**On the ionisation energy, minimum direct gap and energy above the bulk of sheets that contain iodine**

Collected below are the ionisation energy, minimum direct gap and energy above the bulk of 8 sheets that contain iodine, obtained from r2SCAN+rVV10 calculations carried out with VASP 6.6.1.

| crystal | form | ionisation energy (eV) | minimum direct gap (eV) | energy above the bulk (J/m²) |
|---|---|---|---|---|
| ZrI2 | single layer | 4.34 | 0.6 | 0.23 |
| ZrIN | 2 layers | 5.42 | 2.2 | 0.27 |
| TlI | 2 layers | 5.33 | 2.7 | 0.37 |
| PbI2 | 3 layers | 6.48 | 2.7 | 0.18 |
| GeI2 | single layer | 6.03 | 2.8 | 0.21 |
| CdI2 | 3 layers | 6.60 | 2.9 | 0.20 |
| PbIF | single layer | 6.86 | 3.1 | 0.25 |
| Mg3ICl5 | 2 layers | 7.51 | 5.6 | 0.15 |

The table shows a general tendency for the minimum direct gap to rise with the ionisation energy, even if individual crystals depart from it. Counter to this trend, the ionisation energy of ZrIN (5.42 eV) is higher than that of TlI (5.33 eV), and yet the minimum direct gap of ZrIN (2.2 eV) is smaller than that of TlI (2.7 eV). Of the crystals listed, Mg3ICl5 has the largest minimum direct gap, at 5.6 eV, and ZrI2 the smallest, at 0.6 eV.